For 10 crystals that contain oxygen, the band gap on the k-point mesh and net spin moment per atom were calculated with PBE+U, using VASP 6.6.1, and are listed below. A gap below 0.1 eV counts as zero.

| crystal | structure | gap on the k-point mesh (eV) | net moment per atom (μB) |
|---|---|---|---|
| TiCo2O5 | Cmcm | 1.1 | 0.0 |
| Cr2In2Tl2O7 | P-3m1 | 0.0 | 0.2 |
| VCrCdO4 | Cmcm | 0.3 | 0.7 |
| NaV4O10 | C2/m | 0.0 | 0.1 |
| K2Mn4O9 | P4_2/m | 0.4 | 0.8 |
| Ta2MnCdO7 | Ima2 | 1.9 | 0.0 |
| Gd3ReO7 | Cmcm | 0.0 | 2.1 |
| BaAl2Fe2O7 | C2/c | 3.0 | 0.0 |
| KBa2V3O10 | P4/mmm | 0.4 | 0.0 |
| Li3Fe4SbO8 | C2/m | 2.0 | 0.0 |

Ordering the crystals by band gap on the k-point mesh shows that the net spin moment per atom is generally smaller where the band gap on the k-point mesh is larger. The tendency does not hold for K2Mn4O9 compared with NaV4O10. Although the band gap on the k-point mesh of K2Mn4O9 is larger, at 0.4 eV against 0.0 eV, its net spin moment per atom of 0.8 μB is larger than the 0.1 μB of NaV4O10.